We calculate distance to the site's neighbours and change in volume per atom for 15 point defects in crystals that contain oxygen with SevenNet-0, using SevenNet, and list them below.

| crystal | crystal structure | defect | mean distance to neighbours (Å) | change in volume (%) |
|---|---|---|---|---|
| ZrTiO4 | Pmc2_1 | Cl-doped, cell of 24 atoms | 2.5557 | −0.42 |
| La2Zr2O7 | Fd-3m | Ce-doped, cell of 44 atoms | 2.5344 | −0.37 |
| SrSnO3 | Imma | Cl-doped, cell of 40 atoms | 2.4848 | 3.97 |
| VBi2AsO8 | I-4 | Si-doped, cell of 24 atoms | 2.4058 | 2.89 |
| MgSb2O6 | P4_2/mnm | Cl-doped, cell of 36 atoms | 2.3593 | 4.08 |
| Mg3SeO2 | P-3m1 | N-doped, cell of 24 atoms | 2.1756 | −0.26 |
| InGaZnO4 | R3m | H-doped, cell of 28 atoms | 2.1741 | 0.41 |
| RhO2 | P4_2/mnm | F-doped, cell of 24 atoms | 2.1236 | 0.99 |
| MgZn4O5 | Imm2 | 12.5% Fe | 2.0441 | 0.69 |
| Si3GeO8 | Pmmm | Ga-doped, cell of 48 atoms | 1.9460 | 1.98 |
| Y2Ti2O7 | Fd-3m | N-doped, cell of 44 atoms | 1.8937 | 0.45 |
| SiGeO4 | I-4 | Al-doped, cell of 30 atoms | 1.7521 | 3.88 |
| Al2P3H3O9 | P6_3/m | F-doped, cell of 34 atoms | 1.7212 | 2.00 |
| In2Ge2O7 | C2/m | B-doped, cell of 33 atoms | 1.5187 | −4.28 |
| CoCO3 | R-3c | 25% B | 1.3797 | −0.94 |

At the top in distance to the site's neighbours stands Cl-doped ZrTiO4 with 2.5557 Å, at the bottom CoCO3 with 25% B with 1.3797 Å. In this set, changes in volume per atom do not follow distances to the site's neighbours in any clear way. Splitting the table gives a mean distance to the site's neighbours of 1.7389 Å for the 3 crystals that contain germanium and 2.1543 Å for the rest.